Calculated density of states near the Fermi level and volume per atom for 14 crystals of space group P2/m are tabulated here. Method: LDA, program: CP2K 2026.2.

```
crystal    DOS within 0.2 eV of the Fermi level (states/eV per atom)  volume per atom (Å³)
Fe5Co2Ni3                                                      0.883                 10.52
TiAl                                                           0.685                 15.34
Sc4CCl4O                                                       0.278                 16.35
TiMoS4                                                         0.517                 17.34
VSnS4                                                          0.457                 18.65
TiSnS4                                                         0.188                 19.51
TiSnSe2S2                                                      0.262                 21.13
ZrTiSe4                                                        0.224                 21.86
VSbSe4                                                         0.494                 22.04
MoSnSe4                                                        0.525                 22.19
Al4Te3Se3                                                      0.176                 23.96
ZrSnSe4                                                        0.251                 24.45
NiSbTe4                                                        0.592                 25.97
GePb3                                                          0.530                 26.55
```

The volume per atom spans 10.52 Å³ (Fe5Co2Ni3) to 26.55 Å³ (GePb3). Knowing the density of states near the Fermi level of a crystal here says little about its volume per atom.